For 11 films that contain oxygen, the density of states near the Fermi level, band gap and surface energy given here were obtained from PBE calculations carried out with Quantum ESPRESSO.

| crystal | crystal structure | film | DOS within 0.2 eV of the Fermi level (states/eV per atom) | band gap (eV) | surface energy (J/m²) |
|---|---|---|---|---|---|
| TaVO4(010) | Cmmm | 6.7 Å | 0.510 | 0.000 | 0.41 |
| CoPdSeO(11-20) | R3m | 6.3 Å | 0.584 | 0.000 | 0.55 |
| IrSnO4(100) | Cmmm | 6.6 Å | 0.423 | 0.000 | 1.20 |
| HfWO4(100) | I-4m2 | 4.0 Å | 0.532 | 0.000 | 0.80 |
| MgPtO2(11-20) | R-3m | 7.4 Å | 0.910 | 0.000 | 0.84 |
| K3PtO2(100) | P4_2/mnm | 6.3 Å | 1.487 | 0.000 | 0.43 |
| PtRhO4(010) | Cmmm | 6.5 Å | 0.695 | 0.000 | 0.90 |
| TiVO4(010) | Cmmm | 9.9 Å | 0.354 | 0.000 | 0.36 |
| SrCu2O3(100) | Cmmm | 6.0 Å | 0.650 | 0.000 | 0.78 |
| LiNiO2(001) | I4_1/amd | 6.3 Å | 0.523 | 0.000 | 1.19 |
| HfTa2NbO8(010) | Imm2 | 10.5 Å | 0.394 | 0.000 | 0.79 |

Within this set, knowing the density of states near the Fermi level of a crystal says little about its surface energy. The surface energy ranges from 0.36 J/m² for TiVO4(010) up to 1.20 J/m² for IrSnO4(100).